Below are 9 films that contain gallium. The columns give their electron affinity, minimum direct gap and ionisation energy. These values come from PBEsol calculations in SIESTA 5.4.2.

| crystal | crystal structure | film | electron affinity (eV) | minimum direct gap (eV) | ionisation energy (eV) |
|---|---|---|---|---|---|
| Al3GaO6(11-20) | R-3 | 7.3 Å | 4.4 | 2.974 | 7.4 |
| ScGaN2(11-20) | P3m1 | 6.7 Å | 2.1 | 2.168 | 4.3 |
| AlGaO3(001) | C2/m | 22.2 Å | 4.8 | 1.904 | 6.7 |
| AlGaSbP(11-20) | P3m1 | 4.1 Å | 3.8 | 1.691 | 5.3 |
| GaP(110) | – | 10 Å, P at the surface | 4.4 | 1.623 | 5.2 |
| GaAgSe2(110) | I-42d | 6.3 Å | 4.3 | 1.379 | 5.7 |
| Sc2GaN3(110) | I4/mmm | 4.4 Å | 2.4 | 1.252 | 3.7 |
| Ga2InSb3(11-20) | P3m1 | 8.8 Å | 3.8 | 1.006 | 4.5 |
| GaBN2(11-20) | R3m | 4.3 Å | 4.4 | 0.625 | 5.0 |

The electron affinity mostly grows with the ionisation energy. A few crystals may break this pattern. An exception: AlGaSbP(11-20) has an ionisation energy of 5.3 eV, above the 5.0 eV of GaBN2(11-20). Its electron affinity, 3.8 eV, is smaller than the 4.4 eV of GaBN2(11-20). The largest electron affinity belongs to AlGaO3(001), with 4.8 eV. The smallest belongs to ScGaN2(11-20), with 2.1 eV.